**Calculated density of states near the Fermi level and substitution energy of strontium-doped crystals**

The table lists the density of states near the Fermi level and substitution energy of 11 strontium-doped crystals, calculated with PBE in VASP 6.6.1.

```
crystal     crystal structure                                                              defect  DOS within 0.4 eV of the Fermi level (states/eV per atom)  substitution energy (eV)
BaCaNb2O6                P4mm                                          Sr-doped, cell of 40 atoms                                                      0.275                    -0.419
LaHg2                  P6/mmm  Sr-doped, −3% biaxial strain in the (0001) plane, cell of 36 atoms                                                      0.799                    -0.028
CsOs2O6                 Fd-3m                                          Sr-doped, cell of 36 atoms                                                      0.575                    -1.568
K                         bcc                                          Sr-doped, cell of 32 atoms                                                      0.807                     0.406
YB6                     Pm-3m                                          Sr-doped, cell of 56 atoms                                                      0.118                    -0.380
La3Y                 P6_3/mmc                                          Sr-doped, cell of 24 atoms                                                      1.769                     0.412
YGa5Co                 P4/mmm                                          Sr-doped, cell of 28 atoms                                                      0.350                     1.514
KAu5                   P6/mmm                                          Sr-doped, cell of 36 atoms                                                      0.250                    -1.368
Ca2ZnGe3H2                 Pm                                          Sr-doped, cell of 32 atoms                                                      0.065                    -0.119
Y3ScCu4                 Im-3m                                          Sr-doped, cell of 32 atoms                                                      0.756                     0.544
YB2C2                  P4/mbm                                          Sr-doped, cell of 40 atoms                                                      0.158                     1.038
```

Between the density of states near the Fermi level and the substitution energy there is no clear relation in this data. The highest density of states near the Fermi level belongs to Sr-doped La3Y (1.769 states/eV per atom), the lowest density of states near the Fermi level to Sr-doped Ca2ZnGe3H2 (0.065 states/eV per atom). The energies listed are those of neutral defects, where atoms are exchanged with the pure elements.